Crystals with the wurtzite structure: band gaps

This page collects calculated band gaps for 12 crystals with the wurtzite structure. The calculations used WC in FLEUR MaX-R8.1. We did not relax the structures again here. They had already been relaxed with PBE. Mean atomic masses were not calculated. They were taken from the formulas. WC tends to give band gaps that are too small compared with measurements.

```
crystal  mean atomic mass (u)  band gap (eV)
AlSb                     74.4          0.888
MgTe                     76.0          2.250
NbP                      61.9          0.000
MgS                      28.2          3.208
CrSe                     65.5          0.000
GaP                      50.3          1.172
ZnO                      40.7          0.636
AlN                      20.5          3.981
WN                       98.9          0.000
AlP                      29.0          1.851
SiC                      20.0          2.187
GeSn                     95.7          0.000
```

A higher mean atomic mass mostly goes with a smaller band gap here. MgTe and ZnO go against this tendency. MgTe has the higher mean atomic mass (76.0 u against 40.7 u), but its band gap is larger (2.250 eV against 0.636 eV).